### Formation energy, mean nearest-neighbour distance, band gap and density for a set of crystals of three elements

This table gives calculated values of the formation energy, mean nearest-neighbour distance, band gap and density for 10 crystals of three elements. The calculations used LDA as implemented in CP2K 2026.2.

```
crystal           formation energy (eV/atom)  mean nearest-neighbour distance (Å)  band gap (eV)  density (g/cm³)
Si2GeN4 (I-42d)                      -1.0893                               1.7456           3.51              4.4
Sc4GaN5 (C2/m)                       -1.9626                               2.1793           0.28              5.0
NaBrF (I4/mmm)                       -1.9417                               2.2629           0.45              3.7
Zn7SeS6 (Imm2)                       -0.9043                               2.3054           1.76              4.5
Al8As3P5 (Pm)                        -0.5747                               2.3656           1.64              3.0
Si3Ge3Sn2 (P3m1)                      0.1086                               2.4418           0.00              4.8
Ga2In3As5 (R3m)                      -0.2283                               2.5073           0.00              5.6
GaIn2As3 (I-4m2)                     -0.2294                               2.5370           0.00              5.6
Mo2TeSe3 (P-6m2)                     -0.5375                               2.5481           0.23              7.4
CaHg2P2 (I4/mmm)                     -0.3093                               2.6137           0.00              7.8
```

The largest mean nearest-neighbour distance in the table belongs to CaHg2P2 (2.6137 Å), the smallest to Si2GeN4 (1.7456 Å). There is a tendency for a larger mean nearest-neighbour distance to go with a higher density. The trend does not hold everywhere. Compared with Sc4GaN5, Al8As3P5 has a larger mean nearest-neighbour distance (2.3656 Å against 2.1793 Å), but its density is lower (3.0 g/cm³ against 5.0 g/cm³).